Computed maximum gap near the Fermi level and distance to the site's neighbours for a set of arsenic-doped crystals that contain selenium

For 20 arsenic-doped crystals that contain selenium, the maximum gap near the Fermi level and distance to the site's neighbours were calculated with PBEsol in GPAW and are given in the table.

```
crystal     crystal structure                             defect  max. gap near the Fermi level (eV)  mean distance to neighbours (Å)
Se                     P3_221         As-doped, cell of 27 atoms                                 0.2                           2.5083
Cd2TeSe                   R3m         As-doped, cell of 28 atoms                                 0.3                           2.5676
Ge6Te3SeS2                 P1         As-doped, cell of 24 atoms                                 0.3                           2.6043
Hf3Se5S                     –  As-doped, sheet, cell of 36 atoms                                 0.3                           2.6214
CdSe                 wurtzite         As-doped, cell of 36 atoms                                 0.4                           2.5648
ZnCd5SeS5                  P2         As-doped, cell of 24 atoms                                 0.5                           2.5736
ZnCd3Se4                P-43m         As-doped, cell of 32 atoms                                 0.5                           2.5198
ZnSe2                    Pa-3         As-doped, cell of 24 atoms                                 0.5                           2.4869
Na2Ge2Se5                Cmcm         As-doped, cell of 36 atoms                                 0.6                           2.3548
NaInSe2                  R-3m         As-doped, cell of 28 atoms                                 0.8                           2.8776
PtSe2                       –  As-doped, sheet, cell of 36 atoms                                 1.0                           2.4470
GaInSeS                     –  As-doped, sheet, cell of 36 atoms                                 1.1                           2.4573
ZnSe                 wurtzite         As-doped, cell of 36 atoms                                 1.2                           2.3842
Al4Te2SeS                   –  As-doped, sheet, cell of 32 atoms                                 1.2                           2.4703
Zn2SeS                    R3m         As-doped, cell of 28 atoms                                 1.2                           2.3736
Al6Te2Se3S                  –  As-doped, sheet, cell of 36 atoms                                 1.3                           2.4312
GaSe                        –  As-doped, sheet, cell of 36 atoms                                 1.4                           2.4123
MoSe2                       –  As-doped, sheet, cell of 36 atoms                                 1.5                           2.5559
CuSeCN                    R3m         As-doped, cell of 32 atoms                                 1.6                           1.8801
BeSe              zinc blende         As-doped, cell of 54 atoms                                 2.2                           2.2123
```

Of all entries, As-doped BeSe has the largest maximum gap near the Fermi level, at 2.2 eV, and As-doped Se the smallest, at 0.2 eV. On the whole, as distance to the site's neighbours rises, maximum gap near the Fermi level falls, with some departures. Compare As-doped MoSe2 with As-doped Na2Ge2Se5: distance to the site's neighbours 2.5559 Å against 2.3548 Å, maximum gap near the Fermi level 1.5 eV against 0.6 eV. The distance to the site's neighbours of As-doped MoSe2 is larger, yet its maximum gap near the Fermi level is larger. The mean maximum gap near the Fermi level is 0.4 eV among the 4 crystals that contain cadmium and 1.0 eV among the rest. Compare As-doped Se and As-doped Al4Te2SeS: distance to the site's neighbours 2.5083 Å and 2.4703 Å, maximum gap near the Fermi level 0.2 eV and 1.2 eV. Similar in one, clearly apart in the other.